The numbers below are calculated, not measured. They give formation energy, density and mean nearest-neighbour distance for 15 crystals of space group P3m1, from PBEsol runs in VASP. The mean atomic mass is not a result of the runs. It comes from the formula.

| crystal | mean atomic mass (u) | formation energy (eV/atom) | density (g/cm³) | mean nearest-neighbour distance (Å) |
|---|---|---|---|---|
| Hf2TiSnO8 | 54 | -2.7468 | 3.2 | 1.872 |
| CaHgSeO | 84 | -1.3746 | 6.0 | 2.362 |
| TiNbN | 52 | -1.2531 | 6.7 | 2.104 |
| Al6Pt3Ir | 94 | -0.9501 | 9.9 | 2.508 |
| Al3B3PN5 | 18 | -0.7961 | 3.2 | 1.703 |
| Y2GaBN4 | 39 | -0.6988 | 4.8 | 1.880 |
| TaMoN | 97 | -0.5935 | 12.7 | 2.122 |
| Cd5Hg3SeS7 | 92 | -0.4431 | 6.0 | 2.540 |
| MgHg2Te2S | 119 | -0.3914 | 6.4 | 2.640 |
| Ge3TeSeS | 76 | -0.1849 | 5.7 | 2.689 |
| NiAuSnBi | 146 | -0.1515 | 11.7 | 2.649 |
| MnFe2Co | 56 | -0.0147 | 9.4 | 2.380 |
| Co2NiIr | 92 | 0.0760 | 13.2 | 2.457 |
| HgSiN2 | 64 | 0.0997 | 8.7 | 1.851 |
| HfGe3Pb5C3 | 122 | 0.9764 | 9.1 | 2.480 |

Ge3TeSeS has the largest mean nearest-neighbour distance, at 2.689 Å. Al3B3PN5 has the smallest, at 1.703 Å. Crystals with a higher mean atomic mass mostly have a larger mean nearest-neighbour distance as well. It's a tendency, not a rule. Ge3TeSeS and TaMoN are a counterexample. With 97 u against 76 u, TaMoN has the higher mean atomic mass. But its mean nearest-neighbour distance is smaller: 2.122 Å, against 2.689 Å for Ge3TeSeS. HgSiN2 does not follow the tendency either, compared with TiNbN. Its mean atomic mass is higher, at 64 u against 52 u. Its mean nearest-neighbour distance is smaller, though, at 1.851 Å against 2.104 Å.